# Calculated refractive index, maximum zone-centre phonon frequency without LO shift, volume per atom and static permittivity of crystals with the rock-salt structure

For 6 crystals with the rock-salt structure we tabulate the refractive index, maximum zone-centre phonon frequency without LO shift, volume per atom and static permittivity. These are computed results, obtained with PBE+D3(BJ) using VASP.

```
crystal,long-wavelength refractive index,"max. phonon at Γ, no LO shift (cm⁻¹)",volume per atom (Å³),static relative permittivity
CsCl,1.556,98.6,42.4,5.75
RbCl,1.528,116.4,35.7,5.09
LiI,2.081,167.8,25.2,13.23
AgCl,2.263,116.1,20.9,11.81
LiBr,1.877,186.8,19.5,12.01
LiCl,1.738,214.9,16.0,10.97
```

The largest volume per atom in the table belongs to CsCl, at 42.4 Å³, and the smallest to LiCl, at 16.0 Å³. As a general trend, a crystal with a larger volume per atom tends to have a lower maximum zone-centre phonon frequency without LO shift. One case running against this is RbCl, whose volume per atom (35.7 Å³) exceeds that of AgCl (20.9 Å³) while its maximum zone-centre phonon frequency without LO shift (116.4 cm⁻¹) is higher than that of AgCl (116.1 cm⁻¹).